Listed are 15 crystals of the Cu3Au type together with their density of states near the Fermi level and lattice parameter a. The values were calculated in SIESTA with PBEsol.

```
crystal  DOS within 0.2 eV of the Fermi level (states/eV per atom)  a (Å)
Al3Ag                                                        0.343  4.032
AlCo3                                                        1.592  3.538
Mn3Ge                                                        1.160  3.606
V3Ag                                                         1.635  3.830
ScPt3                                                        0.668  3.949
MnPd3                                                        0.930  3.852
CdAg3                                                        0.259  4.116
TaRh3                                                        0.530  3.850
LaPb3                                                        0.645  4.911
CaSn3                                                        0.370  4.723
TaCo3                                                        1.033  3.589
VCo3                                                         0.880  3.469
VMn3                                                         1.467  3.535
TaGa3                                                        0.638  3.985
ScIn3                                                        0.486  4.461
```

For most pairs of crystals in the table, the one with the higher density of states near the Fermi level has the smaller lattice parameter a. An exception is V3Ag compared with VCo3: its density of states near the Fermi level is higher, 1.635 states/eV per atom against 0.880 states/eV per atom, yet its lattice parameter a, 3.830 Å, is larger than the 3.469 Å of VCo3. Of all entries, the lattice parameter a is largest for LaPb3 and smallest for VCo3, the values being 4.911 Å and 3.469 Å respectively. A mean lattice parameter a of 3.532 Å is found for the 3 entries that contain cobalt, compared with 4.071 Å for the rest of the table.